Calculated values of change in volume per atom and distance to the site's neighbours for gallium-doped crystals

Using PET-OMAD-S in UPET 0.3.1, we calculate the change in volume per atom and distance to the site's neighbours for each of 15 gallium-doped crystals. The table shows the values.

| crystal | crystal structure | defect | change in volume (%) | mean distance to neighbours (Å) |
|---|---|---|---|---|
| MgZnSe2 | R-3m | Ga-doped, cell of 28 atoms | 0.538 | 2.646 |
| LuInAu2 | Heusler | Ga-doped, cell of 32 atoms | -0.790 | 2.879 |
| Zn5TeSe4 | R3m | Ga-doped, cell of 30 atoms | 1.022 | 2.467 |
| BiSb3 | R3m | Ga-doped, cell of 28 atoms | -1.673 | 2.972 |
| Si5Sn3 | P3m1 | Ga-doped, cell of 32 atoms | 0.169 | 2.502 |
| ScN | rock salt | Ga-doped, cell of 32 atoms | -0.873 | 2.217 |
| Co3NiSi8 | Pm-3m | Ga-doped, cell of 24 atoms | 0.916 | 2.361 |
| Hg2TeSe | R3m | Ga-doped, cell of 28 atoms | -1.017 | 2.585 |
| AlAgO2 | Pna2_1 | Ga-doped, cell of 32 atoms | 0.857 | 1.844 |
| In2Pt | antifluorite | Ga-doped, cell of 24 atoms | -1.163 | 2.662 |
| GeSn | zinc blende | Ga-doped, cell of 32 atoms | -1.530 | 2.466 |
| Cu2ZnSnS4 | Pmn2_1 | Ga-doped, cell of 32 atoms | -1.650 | 2.296 |
| Si7Ge | Pmm2 | Ga-doped, cell of 32 atoms | 0.164 | 2.374 |
| AlIr | CsCl type | Ga-doped, cell of 32 atoms | 0.180 | 2.597 |
| Al3Ni2 | P-3m1 | Ga-doped, cell of 30 atoms | 0.028 | 2.417 |

In this table, change in volume per atom and distance to the site's neighbours show no clear relation. Ga-doped BiSb3 gives the smallest change in volume per atom we find in this table, -1.673 %, while Ga-doped Zn5TeSe4 gives the largest change in volume per atom, 1.022 %. A close match in change in volume per atom (-1.673 % for Ga-doped BiSb3, -1.650 % for Ga-doped Cu2ZnSnS4) does not carry over to the distance to the site's neighbours, which is 2.972 Å for Ga-doped BiSb3 and 2.296 Å for Ga-doped Cu2ZnSnS4. For the remaining crystals the mean change in volume per atom is -0.506 %, while for the 3 that contain silicon it is 0.416 %.